Calculated volume per atom and formation energy for crystals of space group Cm that contain nitrogen

The following table gives calculated values of volume per atom and formation energy for 8 crystals of space group Cm that contain nitrogen. All calculations used PBEsol and were run in VASP.

| crystal | volume per atom (Å³) | formation energy (eV/atom) |
|---|---|---|
| Al2GaIn3As3N3 | 18.77 | -0.22 |
| YScInN3 | 12.71 | -1.24 |
| TaNb4N5 | 10.65 | -1.38 |
| Zr2Hf4C5N | 12.25 | -1.19 |
| Ta3Nb2VN3 | 12.69 | -1.07 |
| GaIn3N4 | 14.40 | -0.14 |
| ZrHf5CN5 | 11.56 | -1.85 |
| Sc2AlGa3P3N3 | 15.92 | -0.86 |

A larger volume per atom mostly goes with a higher formation energy in this table. An exception: Al2GaIn3As3N3 has a larger volume per atom than GaIn3N4 (18.77 Å³ and 14.40 Å³), but the formation energy of Al2GaIn3As3N3, -0.22 eV/atom, is lower than that of GaIn3N4, -0.14 eV/atom. The 3 crystals that contain gallium have a mean formation energy of -0.41 eV/atom. The others have a mean of -1.35 eV/atom.